Computed band gap, Young's modulus and refractive index for a set of crystals that contain rubidium

The table lists 9 crystals that contain rubidium with their band gap, Young's modulus and refractive index, calculated with PBE in Quantum ESPRESSO 7.5.

```json
[
  {"crystal": "RbMgScN2 (P-4m2)", "band gap (eV)": 1.3, "Young's modulus (GPa)": 49.43, "long-wavelength refractive index": 2.2},
  {"crystal": "RbLiH2 (P4/mmm)", "band gap (eV)": 1.9, "Young's modulus (GPa)": 28.84, "long-wavelength refractive index": 1.8},
  {"crystal": "RbKCd2F6 (Fm-3m)", "band gap (eV)": 3.1, "Young's modulus (GPa)": 57.56, "long-wavelength refractive index": 1.5},
  {"crystal": "CsRbSr2Cl6 (Amm2)", "band gap (eV)": 5.2, "Young's modulus (GPa)": 19.56, "long-wavelength refractive index": 1.6},
  {"crystal": "RbF (rock salt)", "band gap (eV)": 5.5, "Young's modulus (GPa)": 33.77, "long-wavelength refractive index": 1.4},
  {"crystal": "RbKCa2F6 (Fm-3m)", "band gap (eV)": 6.3, "Young's modulus (GPa)": 65.71, "long-wavelength refractive index": 1.4},
  {"crystal": "RbCaF3 (cubic perovskite)", "band gap (eV)": 6.4, "Young's modulus (GPa)": 66.46, "long-wavelength refractive index": 1.5},
  {"crystal": "Rb2CaMgF6 (Fm-3m)", "band gap (eV)": 6.8, "Young's modulus (GPa)": 81.08, "long-wavelength refractive index": 1.5},
  {"crystal": "RbMgF3 (cubic perovskite)", "band gap (eV)": 6.9, "Young's modulus (GPa)": 101.64, "long-wavelength refractive index": 1.5}
]
```

RbMgF3 has the highest Young's modulus (101.64 GPa) and CsRbSr2Cl6 the lowest Young's modulus (19.56 GPa). A tendency is seen for the Young's modulus to be higher in crystals whose band gap is larger. An exception is CsRbSr2Cl6: its band gap is larger than that of RbMgScN2 (5.2 eV against 1.3 eV), yet its Young's modulus is lower (19.56 GPa against 49.43 GPa).